For this entry we calculated the surface energy, mean nearest-neighbour distance and density of states near the Fermi level of 11 films with (001) faces, using PBEsol as implemented in the unnamed code.

```
crystal        crystal structure    film  surface energy (J/m²)  mean nearest-neighbour distance (Å)  DOS within 0.2 eV of the Fermi level (states/eV per atom)
NiPd(001)                   C2/m   8.6 Å                  2.080                               2.4937                                                        1.5
NbVSe4(001)               P2_1/c   8.6 Å                  0.675                               2.3852                                                        0.5
Ta6Mo(001)                  C2/m   7.2 Å                  3.078                               2.7105                                                        1.1
ScN(001)               rock salt  11.2 Å                  1.350                               2.1843                                                        0.0
LaMnSi2(001)                Cmcm  10.0 Å                  1.590                               2.5185                                                        0.6
Mg2ZnSi2(001)               P2/c  10.0 Å                  0.810                               2.5646                                                        0.2
MnSi(001)                  P2_13  11.2 Å                  2.485                               2.2994                                                        0.6
NbNi4P2(001)            P4_2/mnm   3.5 Å                  2.277                               2.2898                                                        0.9
FeNi(001)                   Pmma   8.6 Å                  2.427                               2.4235                                                        0.8
Ta4N5(001)                  I4/m   6.4 Å                  1.640                               2.0502                                                        0.3
CoNiSiGe(001)               P2_1   4.5 Å                  1.395                               2.3192                                                        0.7
```

Crystals with a higher surface energy tend to have a higher density of states near the Fermi level as well, though this is a tendency and not a strict rule. Take MnSi(001) (surface energy 2.485 J/m², density of states near the Fermi level 0.6 states/eV per atom) and NiPd(001) (surface energy 2.080 J/m², density of states near the Fermi level 1.5 states/eV per atom). The first has the higher surface energy, but its density of states near the Fermi level is lower, which goes against the trend. The highest surface energy belongs to Ta6Mo(001), with 3.078 J/m², and the lowest surface energy to NbVSe4(001), with 0.675 J/m².